This table contains calculated values of maximum gap near the Fermi level, outward shift of the neighbours, defect formation energy and maximum shift of a host atom for 12 point defects in crystals that contain cadmium. All calculations were done in VASP using r2SCAN.

```
crystal,crystal structure,defect,max. gap near the Fermi level (eV),mean outward shift of neighbours (Å),defect formation energy (eV),max. shift of a host atom (Å)
Cd2SeS,P3m1,"Se vacancy (site 2 of 2), cell of 31 atoms",1.32,-0.24,3.086,0.6
Cd6SeS5,Cm,"S vacancy (site 2 of 5), cell of 35 atoms",1.93,-0.24,3.012,0.7
MgCdHgTe3,Imm2,"Te vacancy (next to 2 Cd and 2 Mg), cell of 29 atoms",1.28,-0.14,3.078,0.9
BeCd3Se2S2,P3m1,"S-on-Se antisite (next to 3 Be and 1 Cd), cell of 32 atoms",1.34,-0.09,0.044,0.1
Mg2ZnCdTe4,Cm,"Mg-on-Cd antisite, cell of 32 atoms",1.97,-0.04,-0.971,0.0
NaCdSb,Pnma,"Na vacancy, cell of 23 atoms",0.50,-0.03,1.567,0.1
In2CdSe4,I-4,"In-on-Cd antisite, cell of 35 atoms",1.34,0.00,0.940,0.0
MgZnCdO3,P2_1/m,"Zn-on-Mg antisite, cell of 24 atoms",1.32,0.03,2.878,0.1
MgZn3CdSe5,Imm2,"Cd-on-Zn antisite (site 2 of 3), cell of 30 atoms",1.79,0.16,0.221,0.2
CdSi2SnO6,C2/c,"Sn-on-Cd antisite, cell of 40 atoms",2.98,0.17,0.991,0.5
ZnCd3S4,Cm,"S-on-Cd antisite (site 2 of 3), cell of 32 atoms",1.41,0.19,3.261,1.6
Mg4ZnCdO6,Cm,"Mg vacancy (site 1 of 4), cell of 35 atoms",2.19,0.26,9.005,0.5
```

A larger maximum shift of a host atom usually goes together with a higher defect formation energy in this table. The trend is broken by the Te vacancy in MgCdHgTe3 and the Mg vacancy in Mg4ZnCdO6. With 0.9 Å, the Te vacancy in MgCdHgTe3 has a larger maximum shift of a host atom than the Mg vacancy in Mg4ZnCdO6 with 0.5 Å, but the defect formation energy of the Te vacancy in MgCdHgTe3 (3.078 eV) is lower than that of the Mg vacancy in Mg4ZnCdO6 (9.005 eV). Of all crystals in the table, the Mg vacancy in Mg4ZnCdO6 has the highest defect formation energy, at 9.005 eV. The Mg-on-Cd antisite in Mg2ZnCdTe4 has the lowest, at -0.971 eV. Only neutral defects are considered, with energies given for exchange of atoms with the pure elements.